The values in the table are not measured but calculated: Drude plasma energy, product of resistivity and mean free path, shear modulus and band gap for 9 crystals of space group Fm-3m, obtained with PBEsol in VASP.

```
crystal  Drude plasma energy (eV)  resistivity × mean free path (×10⁻¹⁶ Ω m²)  shear modulus (GPa)  band gap (eV)
K3Li                         3.69                                      23.801                 1.61          0.000
K3Ba                         3.16                                      22.737                 1.57          0.000
V3W                          8.00                                       4.141                57.47          0.000
TaW3                         7.30                                       8.718               131.93          0.000
Ta3W                         8.55                                       4.894                76.42          0.000
VW3                          7.09                                       8.607               128.54          0.000
TaMo3                        7.40                                       7.378               115.50          0.000
TaV3                         7.73                                       3.784                39.69          0.000
Ta3V                         8.24                                       4.105                56.61          0.000
```

- If we sort the crystals by Drude plasma energy, the shear modulus goes up and down without a clear pattern.
- If we separate the 4 crystals that contain tungsten from the rest, the mean shear modulus is 98.59 GPa for the first group and 43.00 GPa for the second.
- The highest shear modulus in the table is that of TaW3, at 131.93 GPa. At the other end stands K3Ba, with 1.57 GPa.